# Calculated band gaps for crystals of space group Pnma

I calculated the band gaps of 7 crystals of space group Pnma with LAK, using VASP 6.6.1, and collected the results in the following table. The crystal structures used here had been relaxed beforehand with PBEsol. The mean atomic mass in the table was not a result of the calculations but followed directly from the formula of each crystal.

| crystal | band gap (eV) | mean atomic mass (u) |
|---|---|---|
| TiSe | 0.0 | 63.4 |
| Ta2As3 | 0.0 | 117.3 |
| CoNiSi | 0.0 | 48.6 |
| Ti2O3 | 0.3 | 28.7 |
| LiFePO4 | 1.2 | 22.5 |
| BaH2 | 3.3 | 46.4 |
| SrZrO3 | 4.5 | 45.4 |

When the crystals were compared, those with a larger band gap mostly had a lower mean atomic mass. This did not hold for BaH2 and Ti2O3. The band gap of BaH2 was larger, 3.3 eV against 0.3 eV, yet its mean atomic mass was higher, 46.4 u against 28.7 u.